Densities of states near the Fermi level of crystals of four elements

For 8 crystals of four elements we computed the densities of states near the Fermi level with LDA+U in GPAW 26.7.0, and the results are collected in the table. We did not relax the structures with the same method. They had been relaxed with r2SCAN+rVV10 before these calculations. The mean atomic mass is not a calculated property here. It is taken straight from the composition given by the formula.

```
crystal           mean atomic mass (u)  DOS within 0.2 eV of the Fermi level (states/eV per atom)
VMoP2Br2 (P-6m2)                    61                                                        1.3
VMoP2F2 (P-6m2)                     41                                                        1.0
VMoP2Cl2 (P-6m2)                    47                                                        1.0
V2TeI2O (P4mm)                      83                                                        0.8
VMoP2I2 (P-6m2)                     77                                                        0.7
Cr2TeI2O (Pmm2)                     84                                                        0.4
CdCuPb2O4 (P4mm)                    82                                                        0.3
Ga2TeI2O (Pmm2)                     89                                                        0.2
```

The density of states near the Fermi level spans the range from 0.2 states/eV per atom for Ga2TeI2O to 1.3 states/eV per atom for VMoP2Br2. Crystals with a higher mean atomic mass tend to have a lower density of states near the Fermi level, though this is not a strict rule. Compare VMoP2Br2 with VMoP2F2. Although VMoP2Br2 has a higher mean atomic mass (61 u versus 41 u), its density of states near the Fermi level is higher (1.3 states/eV per atom versus 1.0 states/eV per atom).